Crystals of space group Fm-3m that contain tellurium compared by lattice parameter a and density

Listed are 12 crystals of space group Fm-3m that contain tellurium together with their lattice parameter a and density. The values were calculated in VASP 6.6.1 with PBE. With PBE, the calculated volume is usually a little larger than the measured one, which makes the density slightly too low.

| crystal | a (Å) | density (g/cm³) |
|---|---|---|
| SiTe7 | 9.57 | 7.0 |
| SiTe2S6 | 8.86 | 4.6 |
| WTe3 | 7.16 | 10.3 |
| SiTe3 | 7.46 | 6.6 |
| TlTe3 | 7.81 | 8.2 |
| Te7Se | 9.55 | 7.4 |
| Tl2B6Te | 8.32 | 6.9 |
| Bi6Te | 9.84 | 9.6 |
| BeTe6Br | 9.46 | 6.7 |
| CdTeF6 | 8.69 | 3.6 |
| CdTe3 | 9.69 | 7.2 |
| BeTe3 | 7.33 | 6.6 |

The density does not appear to follow the lattice parameter a in any systematic way for the crystals listed here. With 9.84 Å, Bi6Te shows the largest lattice parameter a of the set, while WTe3, with 7.16 Å, shows the smallest.